# Crystals of three elements: Young's modulus and maximum zone-centre phonon frequency without LO shift

Listed here are 11 crystals of three elements with their Young's modulus and maximum zone-centre phonon frequency without LO shift, calculated with GFN1-xTB in tblite 0.8.0. Mean atomic masses are taken from the formulas, not from the calculations.

\begin{tabular}{lrrr}
\hline
crystal & Young's modulus (GPa) & mean atomic mass (u) & max. phonon at Γ, no LO shift (cm⁻¹) \\
\hline
Ge6SnPb (Pm) & 63 & 95.2 & 235 \\
In8As5P3 (P2) & 48 & 86.6 & 336 \\
Si2Ge5Sn5 (Cm) & 63 & 84.4 & 416 \\
In4AsN3 (P-43m) & 44 & 72.0 & 413 \\
In7P6N (Imm2) & 68 & 71.7 & 407 \\
AlGa5As6 (C222) & 70 & 68.8 & 321 \\
Cu4Br3Cl (Pm-3m) & 62 & 66.2 & 175 \\
Hf2Ti5N7 (Immm) & 272 & 49.6 & 505 \\
NbRu3O8 (Cmmm) & 165 & 43.7 & 617 \\
Ti7MoN8 (P2/m) & 186 & 33.9 & 439 \\
ZrTi7N8 (C2/m) & 289 & 33.6 & 491 \\
\hline
\end{tabular}

NbRu3O8 has the highest maximum zone-centre phonon frequency without LO shift, at 617 cm⁻¹, and Cu4Br3Cl the lowest, at 175 cm⁻¹. The Young's modulus and the maximum zone-centre phonon frequency without LO shift tend to rise together. The tendency does not hold for Ge6SnPb and In4AsN3. Although the Young's modulus of Ge6SnPb is higher (63 GPa against 44 GPa), its maximum zone-centre phonon frequency without LO shift is lower (235 cm⁻¹ against 413 cm⁻¹). For the 3 crystals that contain titanium, the mean maximum zone-centre phonon frequency without LO shift is 478 cm⁻¹, against 365 cm⁻¹ for the rest.